The table below lists change in volume per atom and distance to the site's neighbours for 15 magnesium-doped crystals. All values were calculated at the SevenNet-0 level with SevenNet.

\begin{tabular}{lrrrr}
\hline
crystal & crystal structure & defect & change in volume (\%) & mean distance to neighbours (Å) \\
\hline
PbS & rock salt & Mg-doped, cell of 32 atoms & -2.1 & 2.774 \\
NaMnO2 & P2/c & Mg-doped, cell of 32 atoms & -2.0 & 2.223 \\
VCdAgO4 & Pnma & Mg-doped, cell of 28 atoms & -0.2 & 2.094 \\
ScB3O6 & C2 & Mg-doped, cell of 40 atoms & 0.1 & 2.235 \\
HfO2 & Pca2\_1 & Mg-doped, cell of 24 atoms & 0.3 & 2.211 \\
MnAl2FeRh4 & P4/mmm & Mg-doped, cell of 32 atoms & 0.4 & 2.663 \\
Zn3CdSeS3 & P3m1 & Mg-doped, +3\% biaxial strain in the (0001) plane, cell of 32 atoms & 0.4 & 2.474 \\
ScAlGaInS6 & R3 & Mg-doped, cell of 40 atoms & 0.5 & 2.555 \\
TiCrB4 & P6/mmm & Mg-doped, cell of 24 atoms & 0.6 & 2.372 \\
Al2GaInAsP3 & Cm & Mg-doped, cell of 48 atoms & 0.8 & 2.519 \\
LiNiO2 & I4\_1/amd & Mg-doped, cell of 32 atoms & 1.7 & 2.042 \\
GaAlP2 & P-4m2 & Mg-doped, cell of 24 atoms & 1.8 & 2.515 \\
SiGe & P-6m2 & Mg-doped, cell of 32 atoms & 1.8 & 2.594 \\
NiSi2 & fluorite & Mg-doped, cell of 48 atoms & 2.4 & 2.608 \\
Al2O3 & C2/m & Mg-doped, cell of 30 atoms & 2.4 & 2.087 \\
\hline
\end{tabular}

Mg-doped VCdAgO4 (distance to the site's neighbours 2.094 Å) and Mg-doped Al2O3 (distance to the site's neighbours 2.087 Å) are nearly matched in distance to the site's neighbours. Their changes in volume per atom, -0.2 % and 2.4 %, are not. In these data the distance to the site's neighbours is not a useful indicator of the change in volume per atom.